We look at 9 films that contain gallium. The table gives their minimum direct gap, surface energy and ionisation energy. The values were calculated in CP2K with LDA.

```
crystal           crystal structure    film  minimum direct gap (eV)  surface energy (J/m²)  ionisation energy (eV)
GaAlN2(11-20)                  P3m1   9.5 Å                      2.4                    2.3                   6.061
AlGaInN3(001)                  P2_1   9.8 Å                      1.7                    2.2                   6.383
Ga2O3(0001)                    R-3c   9.0 Å                      2.9                    1.4                   7.235
AlGaCu2O4(10-10)              P-3m1  12.6 Å                      1.4                    1.1                   5.311
Ga3AsN2(110)                 Cmc2_1  10.3 Å                      1.4                    1.0                   5.565
Al2GaAs2P(010)                 Imm2   5.9 Å                      0.6                    1.0                   5.351
GaIn2P3(010)                   Imm2   6.1 Å                      0.9                    0.9                   5.194
Ga3As2P(010)                   Imm2  17.8 Å                      1.1                    0.8                   4.998
Ga2SbP(11-20)                  P3m1   8.1 Å                      1.3                    0.5                   5.092
```

The surface energy ranges from 0.5 J/m² for Ga2SbP(11-20) to 2.3 J/m² for GaAlN2(11-20). There is a trend. A higher surface energy tends to go with a higher ionisation energy. Not every pair follows the trend. Take GaAlN2(11-20) and Ga2O3(0001), with a surface energy of 2.3 J/m² and 1.4 J/m². The ionisation energy values are 6.061 eV and 7.235 eV. So the ionisation energy of GaAlN2(11-20) is lower, against the trend. Now group the crystals. Those that contain nitrogen number 3. Their surface energy averages 1.8 J/m², against 0.9 J/m² for the others.